**Crystals that contain aluminium and their calculated transverse speed of sound and formation energy**

For 11 crystals that contain aluminium, the transverse speed of sound and formation energy given below were obtained from PET-OMat-S calculations performed with UPET.

| crystal | structure | transverse speed of sound (km/s) | formation energy (eV/atom) |
|---|---|---|---|
| Al2NiPt | P2_1 | 2.88 | -0.845 |
| Al8Co3Ni4Rh | P4/mmm | 3.35 | -0.673 |
| Al4Co3Ni | Im-3m | 3.61 | -0.608 |
| TiTa8AlC6 | P-6m2 | 3.00 | -0.580 |
| Al2AgAsSe2 | I-4m2 | 2.31 | -0.552 |
| Al4CdAs4Se | R3m | 2.89 | -0.497 |
| AlGa2In2N5 | I-4m2 | 3.73 | -0.432 |
| Al4CoAs4Se | R3m | 2.82 | -0.370 |
| Ti2Al9Ni2Cu2 | P3m1 | 3.63 | -0.285 |
| AlCo2Ir | Immm | 2.73 | -0.279 |
| Mn2ZnAl | P4/mmm | 3.62 | -0.136 |

No clear relation between the transverse speed of sound and the formation energy is apparent in these data. A similar transverse speed of sound does not imply a similar formation energy, as Al4Co3Ni (3.61 km/s, -0.608 eV/atom) and Mn2ZnAl (3.62 km/s, -0.136 eV/atom) show.